**Computed formation energy, volume per atom and net spin moment per atom for crystals of three elements**

We calculated the formation energy, volume per atom and net spin moment per atom of 9 crystals of three elements with PBE+U, using VASP, and collected the results in the table below. Mean atomic masses were taken from the formulas rather than calculated.

```
crystal    structure  formation energy (eV/atom)  volume per atom (Å³)  mean atomic mass (u)  net moment per atom (μB)
EuMn6Sn6      P6/mmm                      -0.060                  18.2                 91.83                       0.5
GdWC2           Pnma                      -0.210                  13.4                 91.28                       0.0
GdGa4Co         Cmcm                      -0.482                  17.5                 82.51                       0.0
CsCr4O8         I4/m                      -2.102                  11.9                 36.07                       0.7
Fe3SeO6          P-1                      -1.378                  11.2                 34.25                       0.0
Rb2Mn8O17       C2/m                      -1.752                  13.2                 32.68                       0.9
K4Ni2O5       P2_1/c                      -1.322                  16.8                 32.16                       0.0
KMn4F13          I-4                      -2.705                  13.0                 28.10                       0.9
Li2V6O13        C2/m                      -2.431                  11.7                 25.12                       0.3
```

Of all entries, EuMn6Sn6 has the highest formation energy (-0.060 eV/atom) and KMn4F13 the lowest formation energy (-2.705 eV/atom). There is a clear tendency here. Where the mean atomic mass is higher, the formation energy is usually higher too. The tendency does not hold for CsCr4O8 and K4Ni2O5. With 36.07 u, CsCr4O8 has a higher mean atomic mass than K4Ni2O5 (32.16 u), while its formation energy, -2.102 eV/atom, is lower than that of K4Ni2O5 (-1.322 eV/atom). Crystals that contain oxygen (5 of them) average -1.797 eV/atom in formation energy, against -0.864 eV/atom for the remainder.